# Calculated values of effective electron mass and minimum direct gap for crystals that contain lithium

For 10 crystals that contain lithium, the table gives the effective electron mass and minimum direct gap. The values come from calculations with r2SCAN+rVV10, carried out in VASP 6.6.1. A separate relaxation with PBEsol supplied the crystal structures.

```
crystal       structure  electron mass (mₑ)  minimum direct gap (eV)
LiSbTe2           P-3m1                0.15                     0.98
CsLiSnN2          P-4m2                0.23                     1.10
SrLiP             P-62m                0.38                     1.63
CaLiP             P-62m                0.39                     1.73
LiTlI2           P4/mmm                0.48                     2.28
Li2La2Ti3O10     I4/mmm                0.63                     2.64
NaLiTa2O6          Pmm2                0.49                     2.80
Li2GeS3              Cc                1.12                     3.01
Li2IBr              R3m                0.40                     4.62
LiGeBO4             I-4                0.58                     5.64
```

The effective electron mass ranges from 0.15 mₑ for LiSbTe2 to 1.12 mₑ for Li2GeS3. The minimum direct gap broadly follows the effective electron mass. Compare Li2La2Ti3O10 with Li2IBr. The effective electron mass is 0.63 mₑ for Li2La2Ti3O10 and 0.40 mₑ for Li2IBr. The minimum direct gap, however, is 2.64 eV for Li2La2Ti3O10 and 4.62 eV for Li2IBr, so it is smaller for Li2La2Ti3O10.